### Calculated volume per atom, bulk modulus and density of crystals of three elements

Consider the following 15 crystals of three elements. Their volume per atom, bulk modulus and density were calculated using VASP at the PBEsol level, and the results are given in the table. We should add that the mean atomic mass comes from the formula of each crystal rather than from the calculations.

| crystal | volume per atom (Å³) | mean atomic mass (u) | bulk modulus (GPa) | density (g/cm³) |
|---|---|---|---|---|
| RbK3F4 (Pm-3m) | 19.66 | 34.84 | 32 | 2.9 |
| BaMg3S4 (Pm-3m) | 22.20 | 42.31 | 62 | 3.2 |
| Al4As3P (Pm-3m) | 17.58 | 45.46 | 93 | 4.3 |
| BaVO3 (cubic perovskite) | 11.85 | 47.25 | 192 | 6.6 |
| Y2GaN3 (P3m1) | 15.72 | 48.26 | 123 | 5.1 |
| LiZnGe (P6_3mc) | 15.83 | 48.32 | 58 | 5.1 |
| NbMo2Si6 (C222) | 13.60 | 50.37 | 209 | 6.1 |
| Si4GeSn (Pmma) | 22.55 | 50.61 | 77 | 3.7 |
| Mg3ZnSe4 (Cm) | 25.20 | 56.77 | 51 | 3.7 |
| MoPbO4 (I4_1/a) | 14.69 | 61.19 | 75 | 6.9 |
| Ti4Fe3Re (Im-3m) | 13.05 | 68.15 | 216 | 8.7 |
| Co2AuSn (P4/mmm) | 14.02 | 108.39 | 186 | 12.8 |
| Zn2AgAu (Heusler) | 15.20 | 108.90 | 130 | 11.9 |
| KHgTe (C2/m) | 34.76 | 122.43 | 21 | 5.8 |
| YRuBi (half-Heusler) | 23.68 | 132.99 | 101 | 9.3 |

Crystals with a larger volume per atom tend, on the whole, to have a lower bulk modulus. This does not hold for every pair. Although the volume per atom of YRuBi (23.68 Å³) is larger than that of LiZnGe (15.83 Å³), the bulk modulus of YRuBi is higher: 101 GPa against 58 GPa. No crystal in the table exceeds the volume per atom of KHgTe, which is 34.76 Å³, and none falls below that of BaVO3, which is 11.85 Å³.